## Table of maximum atomic spin moment and gap between filled and empty levels for point defects in crystals that contain nitrogen

For 12 point defects in crystals that contain nitrogen, maximum atomic spin moment and gap between filled and empty levels were computed using PBE in GPAW 26.7.0, and the results are collected below.

| crystal | crystal structure | defect | max. spin moment of an atom (μB) | gap between filled and empty levels (eV) |
|---|---|---|---|---|
| ScAl3N4 | Pmm2 | N vacancy (next to 2 Al and 2 Sc), cell of 31 atoms | 0.120 | 0.1 |
| YSc2In2N5 | R-3m | Pb-doped, cell of 30 atoms | 0.188 | 0.0 |
| BN | I-4m2 | N vacancy, −2% biaxial strain in the (001) plane, cell of 31 atoms | 0.050 | 0.1 |
| SiGeN2O | Cm | 16.7% Bi | 0.193 | 0.2 |
| ZnAl6SnN8 | Pm | C-doped, cell of 32 atoms | 0.091 | 0.0 |
| NiN2O6 | Pa-3 | Si-doped, cell of 36 atoms | 1.607 | 0.1 |
| AlN | wurtzite | Mg-doped, cell of 36 atoms | 0.071 | 0.0 |
| Si2GeN4 | Cc | 6.25% C | 0.228 | 0.9 |
| Si3N4 | I-43d | N interstitial, cell of 29 atoms | 0.171 | 0.5 |
| RbHfCuN2 | P-4m2 | Pd-doped, cell of 30 atoms | 0.262 | 0.0 |
| SiGeSnN4 | Cm | Ge vacancy (6-fold site), cell of 27 atoms | 0.219 | 0.0 |
| ScAl4InN6 | Cm | 8.33% Cd | 0.139 | 0.1 |

Within this set, the maximum atomic spin moment cannot be read off from the gap between filled and empty levels. Of all entries, Si-doped NiN2O6 has the largest maximum atomic spin moment (1.607 μB) and the N vacancy in BN the smallest (0.050 μB).